### Summary of density of states near the Fermi level and work function for films that contain titanium

All values in the table are calculated. They cover the density of states near the Fermi level and work function of 10 films that contain titanium and come from PBEsol runs in SIESTA. Before the calculations, the structures were relaxed using r2SCAN.

```
crystal         crystal structure   film  DOS within 0.2 eV of the Fermi level (states/eV per atom)  work function (eV)
HfTi3(0001)              P6_3/mmc  4.7 Å                                                      1.614                 3.4
Ti4Al3(0001)               P6_3/m  6.7 Å                                                      1.249                 4.0
Ti2N(101)                  rutile  7.7 Å                                                      1.113                 2.5
TiNbC2(11-20)                R-3m  4.6 Å                                                      0.610                 3.7
TiAlNi2(110)              Heusler  6.2 Å                                                      0.599                 4.0
TiAlN2(11-20)                R-3m  4.3 Å                                                      0.598                 3.6
TiNiGe2(100)               Pmn2_1  3.9 Å                                                      0.571                 4.4
TiNiSiGe(100)              Pmn2_1  7.7 Å                                                      0.531                 4.2
HfTiSi3Ge(100)                 C2  4.3 Å                                                      0.517                 4.0
TiNiSi4(101)               P4/mmm  6.3 Å                                                      0.417                 4.8
```

On the whole, the work function is smaller where the density of states near the Fermi level is higher. Not every pair fits. Ti4Al3(0001) has a density of states near the Fermi level of 1.249 states/eV per atom and TiAlN2(11-20) one of 0.598 states/eV per atom, yet the work function of Ti4Al3(0001) (4.0 eV) is larger than that of TiAlN2(11-20) (3.6 eV). TiNiGe2(100) and HfTiSi3Ge(100) are a further exception: TiNiGe2(100) has the higher density of states near the Fermi level (0.571 states/eV per atom against 0.517 states/eV per atom), yet its work function is larger (4.4 eV against 4.0 eV). Of the crystals listed, 4 contain nickel. Their mean work function is 4.3 eV, compared with 3.5 eV for the rest. TiNiSi4(101) has the largest work function in the table (4.8 eV), and Ti2N(101) the smallest work function (2.5 eV).